Calculations with PBE in CP2K give the shear modulus and band gap of the 8 crystals of four elements listed in the table below.

| crystal | structure | shear modulus (GPa) | band gap (eV) |
|---|---|---|---|
| AlInSbN | Pmm2 | 24.53 | 0.000 |
| CdSnTeSe | C2 | 14.09 | 0.000 |
| AlGaPN | P3m1 | 61.36 | 0.000 |
| AgAuPd6Sn4 | P-3m1 | 21.89 | 0.000 |
| Al2GaAsP2 | Imm2 | 46.96 | 1.543 |
| K2TaNbO6 | Fm-3m | 119.60 | 1.719 |
| YNbGe2O8 | I-4 | 67.94 | 2.675 |
| LaTaGe2O8 | I-4m2 | 61.77 | 2.896 |

Crystals with a higher shear modulus tend to have a larger band gap as well, though the rule is not without exceptions. Exceptions exist, and K2TaNbO6 and LaTaGe2O8 provide one. Although K2TaNbO6 has the higher shear modulus of the two, 119.60 GPa against 61.77 GPa, its band gap of 1.719 eV is smaller than that of LaTaGe2O8, 2.896 eV. Averaged over the 3 crystals that contain oxygen, the band gap comes to 2.430 eV, compared with 0.309 eV for the rest. The shear modulus of AlGaPN (61.36 GPa) is close to that of LaTaGe2O8 (61.77 GPa). Their band gap, however, differs clearly, 0.000 eV against 2.896 eV.